For 9 crystals that contain aluminium I have put together the effective hole mass and minimum direct gap below. None of these numbers are measured. They come from GLLB-SC calculations run in GPAW 26.7.0. The crystal structures themselves had been relaxed beforehand with a different method, PBEsol. I should add that the mean atomic mass was not calculated in the runs. You get it from the formula alone.

| crystal | structure | hole mass (mₑ) | minimum direct gap (eV) | mean atomic mass (u) |
|---|---|---|---|---|
| GaAl3N4 | P-43m | 0.68 | 5.4 | 26 |
| GaAlP2 | P-4m2 | 0.32 | 2.7 | 40 |
| Al2InP3 | Imm2 | 0.38 | 2.8 | 44 |
| Al2GaAsP2 | P3m1 | 0.32 | 2.7 | 43 |
| ScTa2AlO8 | P2 | 2.80 | 6.5 | 47 |
| ScAl2BiO6 | I-42m | 1.04 | 4.9 | 40 |
| AlBAs2 | R3m | 0.24 | 0.9 | 47 |
| Ga3AlN4 | Pm | 0.52 | 3.9 | 37 |
| ScAlGa2N4 | P-42m | 1.83 | 4.6 | 33 |

There is a tendency for a larger effective hole mass to go with a larger minimum direct gap. It is a tendency, not a strict rule. An example that does not fit is ScAlGa2N4, whose effective hole mass of 1.83 mₑ is larger than the 0.68 mₑ of GaAl3N4, while its minimum direct gap, at 4.6 eV, is smaller than the 5.4 eV of GaAl3N4. Among the 3 crystals that contain scandium, the minimum direct gap averages 5.3 eV, while the other crystals average 3.1 eV.